# Calculated defect formation energy, maximum shift of a host atom and outward shift of the neighbours of antimony vacancies in crystals that contain tellurium

The defect formation energy, maximum shift of a host atom and outward shift of the neighbours given here for 7 antimony vacancies in crystals that contain tellurium are calculated values, obtained with r2SCAN+D3(BJ) in the unnamed code.

| crystal | crystal structure | defect | defect formation energy (eV) | max. shift of a host atom (Å) | mean outward shift of neighbours (Å) |
|---|---|---|---|---|---|
| BiSb3Te5Se | R3m | Sb vacancy (site 3 of 3), cell of 29 atoms | 1.76 | 0.35 | -0.01 |
| Sb6Te4Se4S | Cm | Sb vacancy (site 1 of 4), cell of 29 atoms | 1.38 | 0.58 | 0.15 |
| Bi2Sb2Te3Se3 | R3m | Sb vacancy (site 2 of 2), cell of 29 atoms | 2.32 | 0.19 | 0.02 |
| Sb8Te3 | R-3m | Sb vacancy (site 2 of 4), cell of 32 atoms | 1.68 | 0.15 | -0.02 |
| BiSb5Te9 | Cm | Sb vacancy (site 5 of 5), cell of 29 atoms | 1.74 | 0.32 | 0.01 |
| BiSb3Te6 | Cm | Sb vacancy (site 3 of 3), cell of 29 atoms | 1.21 | 0.76 | 0.04 |
| InSb3Te6 | R3m | Sb vacancy (site 3 of 3), cell of 29 atoms | 1.62 | 0.21 | -0.01 |

A general tendency is observed for the outward shift of the neighbours and the maximum shift of a host atom to rise together. An exception is formed by the Sb vacancy in Bi2Sb2Te3Se3 and the Sb vacancy in BiSb3Te5Se: the Sb vacancy in Bi2Sb2Te3Se3 has the larger outward shift of the neighbours (0.02 Å against -0.01 Å), yet its maximum shift of a host atom is smaller (0.19 Å against 0.35 Å). Values of outward shift of the neighbours extend from -0.02 Å, calculated for the Sb vacancy in Sb8Te3, up to 0.15 Å, calculated for the Sb vacancy in Sb6Te4Se4S. Defect energies are stated for neutral defects, with atoms exchanged with the pure elements.